**Summary of density of states near the Fermi level and maximum atomic spin moment for point defects in crystals that contain nitrogen**

Calculations with LDA, carried out in SIESTA 5.4.2, provide the density of states near the Fermi level and maximum atomic spin moment of the 6 point defects in crystals that contain nitrogen listed below. Structural relaxation was carried out in advance with PBE, not with the method used for the values reported here.

```
crystal,crystal structure,defect,DOS within 0.4 eV of the Fermi level (states/eV per atom),max. spin moment of an atom (μB)
Zr2HfCrN4,R3m,"Ni-doped, cell of 32 atoms",0.346,2.102
ZrTiVN3,P3m1,"Zr-on-V antisite, cell of 24 atoms",0.466,0.001
ScV4N5,P4/mmm,"V vacancy, cell of 29 atoms",0.558,0.002
Zr3VN4,Pm-3m,"Pb-doped, cell of 32 atoms",0.365,1.637
ZrHfCrN3,P3m1,"Cr vacancy, cell of 23 atoms",0.295,1.726
Ta2NbVN4,Cm,"Ta vacancy (site 1 of 2), cell of 23 atoms",0.307,0.684
```

- As a rule, though not without exceptions, the crystals with the higher density of states near the Fermi level are those with the smaller maximum atomic spin moment.
- The tendency is not followed by Ni-doped Zr2HfCrN4 and the Cr vacancy in ZrHfCrN3. Here Ni-doped Zr2HfCrN4 has the higher density of states near the Fermi level, 0.346 states/eV per atom compared with 0.295 states/eV per atom, while its maximum atomic spin moment of 2.102 μB is larger than the value of 1.726 μB for the Cr vacancy in ZrHfCrN3.
- The largest maximum atomic spin moment in the table belongs to Ni-doped Zr2HfCrN4 (2.102 μB). The smallest belongs to the Zr-on-V antisite in ZrTiVN3 (0.001 μB).